### Calculated minimum direct gaps for crystals that contain magnesium

In this experiment 11 crystals that contain magnesium were calculated with LDA in Elk 10.4.9, and their minimum direct gaps are set out below. Geometries were taken from a prior relaxation with PBE+D3(BJ). The column of mean atomic mass derives from the formula alone, not from the calculations.

\begin{tabular}{lrr}
\hline
crystal & minimum direct gap (eV) & mean atomic mass (u) \\
\hline
MgIBr (P3m1) & 2.951 & 77.0 \\
MgCdPI (P3m1) & 0.266 & 73.6 \\
Mg2IBr3 (P3m1) & 2.727 & 69.2 \\
MgPbO2 (P4mm) & 2.336 & 65.9 \\
Mg2PI (R3m) & 0.959 & 51.6 \\
Mg2PBr (R3m) & 0.238 & 39.9 \\
Mg2BrCl3 (P3m1) & 4.239 & 39.1 \\
MgCl2 (P-4m2) & 4.620 & 31.7 \\
MgCl2 (Pmma) & 4.020 & 31.7 \\
MgCl2 (R-3m) & 5.199 & 31.7 \\
MgH2O2 (P-3m1) & 4.328 & 11.7 \\
\hline
\end{tabular}

MgCl2 (R-3m) shows the largest minimum direct gap in the table (5.199 eV), Mg2PBr the smallest (0.238 eV). On the whole, the mean atomic mass is lower where the minimum direct gap is larger. An exception is MgIBr: its minimum direct gap is larger than that of Mg2PBr (2.951 eV against 0.238 eV), yet its mean atomic mass is higher (77.0 u against 39.9 u). Averaged over the 3 crystals that contain phosphorus, the minimum direct gap is 0.488 eV, against 3.802 eV for the others.